### Electron affinity, ionisation energy and minimum direct gap of films with (010) faces

The table below lists the electron affinity, ionisation energy and minimum direct gap of 12 films with (010) faces, calculated with rSCAN in GPAW 26.7.0. These calculations were performed on structures relaxed earlier with PBEsol.

```
crystal	crystal structure	film	electron affinity (eV)	ionisation energy (eV)	minimum direct gap (eV)
ScGa2InN4(010)	–	12 Å, Sc at the surface	2.4	3.685	1.29
GaInS3(010)	Cc	6.7 Å	4.7	6.740	2.00
CuAsS(010)	Pnma	5.6 Å	4.1	5.134	1.08
Al4AsP3(010)	Cm	3.9 Å	3.8	6.234	2.56
YGa2InN4(010)	–	12 Å, Y at the surface	2.2	3.130	0.93
Ga4Sb2AsP(010)	Cm	6.2 Å	4.9	5.148	0.58
GaInN2(010)	–	12 Å, In at the surface	4.5	5.358	0.84
In3Sb2As(010)	Imm2	13.5 Å	4.2	4.856	0.64
Si3GeC2(010)	Cc	10.1 Å	4.9	5.032	0.78
Al2GaAsP2(010)	Imm2	17.6 Å	4.4	5.617	1.91
BaCl2(010)	Pnma	4.7 Å	2.0	8.235	6.27
AlGa3SbAs3(010)	Cm	4.1 Å	3.7	5.489	1.93
```

In general, a larger minimum direct gap is accompanied by a higher ionisation energy. One departure from the trend involves ScGa2InN4(010) and Ga4Sb2AsP(010): ScGa2InN4(010) has the larger minimum direct gap of the two (1.29 eV versus 0.58 eV) but the lower ionisation energy (3.685 eV versus 5.148 eV). The 3 crystals that contain nitrogen have a mean ionisation energy of 4.058 eV, compared with 5.832 eV for the remainder. The ionisation energy is highest for BaCl2(010) (8.235 eV) and lowest for YGa2InN4(010) (3.130 eV).